**Density, Debye temperature and longitudinal speed of sound of crystals of three elements**

For 11 crystals of three elements, the table gives density, Debye temperature and longitudinal speed of sound. The values come from PET-OMAD-S calculations that I run in UPET.

| crystal | density (g/cm³) | elastic Debye temperature (K) | longitudinal speed of sound (km/s) |
|---|---|---|---|
| Si14GeC (P-42m) | 2.66 | 572 | 8.0 |
| Mg7CdSi4 (P-43m) | 2.60 | 457 | 6.3 |
| NbAsP (Cm) | 6.58 | 454 | 6.1 |
| LiScPd2 (P4/mmm) | 7.25 | 328 | 4.7 |
| Al3In2As5 (R3m) | 4.56 | 290 | 4.7 |
| NaBiS2 (Cmmm) | 5.26 | 259 | 3.9 |
| InB4Sb5 (R3m) | 6.20 | 231 | 4.0 |
| Y3InAg2 (P-3m1) | 6.93 | 217 | 3.8 |
| K5Br2Cl3 (R-3m) | 2.38 | 201 | 3.5 |
| ZnCd3Se4 (Pm) | 5.60 | 194 | 3.7 |
| Cd5Se4S (I-4m2) | 5.51 | 183 | 3.6 |

Between the density and the Debye temperature, this table shows no clear relation. K5Br2Cl3 has the lowest density, 2.38 g/cm³, and LiScPd2 the highest, 7.25 g/cm³.